Data on point defects in crystals that contain indium: change in volume per atom and distance to the site's neighbours

The change in volume per atom and distance to the site's neighbours of the 8 point defects in crystals that contain indium in the following table are calculated values, obtained with PET-OMAD-S+D3(BJ) as implemented in UPET 0.3.1.

```
crystal	crystal structure	defect	change in volume (%)	mean distance to neighbours (Å)
Sc2AlInN4	P2/m	Sn-doped, cell of 32 atoms	-0.28	2.18
AlInAsP	P3m1	Zn-doped, cell of 36 atoms	-0.22	2.42
In5As4P	R3m	Sn-doped, cell of 30 atoms	0.29	2.61
In7SbAs6	I-4m2	7.14% Sn	0.30	2.70
Al3Ga2InAs3P3	Cm	Si-doped, cell of 36 atoms	0.67	2.40
AlIn6As5P2	Cm	8.33% Pb	0.96	2.69
InSb	I-4m2	25% Sn, +1% biaxial strain in the (001) plane	1.47	2.83
GaIn2AsP2	P3m1	25% Te	7.42	2.73
```

Among the entries, InSb with 25% Sn has the largest distance to the site's neighbours at 2.83 Å, while Sn-doped Sc2AlInN4 has the smallest, at 2.18 Å. In general, a larger distance to the site's neighbours goes along with a larger change in volume per atom in this set.

The tendency does not hold for every pair. Sn-doped In5As4P has the larger distance to the site's neighbours (2.61 Å against 2.40 Å for Si-doped Al3Ga2InAs3P3), yet its change in volume per atom of 0.29 % is smaller than that of Si-doped Al3Ga2InAs3P3, at 0.67 %. For the 4 crystals that contain aluminium, the mean distance to the site's neighbours comes to 2.42 Å, and for the others to 2.72 Å.